# Films with (010) faces, work function and surface energy

For 8 films with (010) faces, we calculated the work function and surface energy with PBEsol, using ABINIT 10.8.3. The results are collected in the following table.

| crystal | crystal structure | film | work function (eV) | surface energy (J/m²) |
|---|---|---|---|---|
| PtTeSe(010) | P2_1/m | 3.9 Å | 4.3 | 0.7 |
| Pt3Se4S2(010) | C2/m | 5.6 Å | 5.4 | 1.2 |
| PdPt5Ge3(010) | Amm2 | 11.6 Å | 5.1 | 1.6 |
| PtSi(010) | Pnma | 7.2 Å | 5.0 | 1.7 |
| ZrSi(010) | Cmcm | 9.9 Å | 3.2 | 2.2 |
| TiNbMo2(010) | Imm2 | 8.8 Å | 4.5 | 2.6 |
| Nb2AsP(010) | Imm2 | 5.1 Å | 4.5 | 2.8 |
| WMo(010) | Cmme | 8.9 Å | 4.8 | 3.3 |

The work function is largest for Pt3Se4S2(010) (5.4 eV) and smallest for ZrSi(010) (3.2 eV). For these crystals, the work function and the surface energy appear to be unrelated.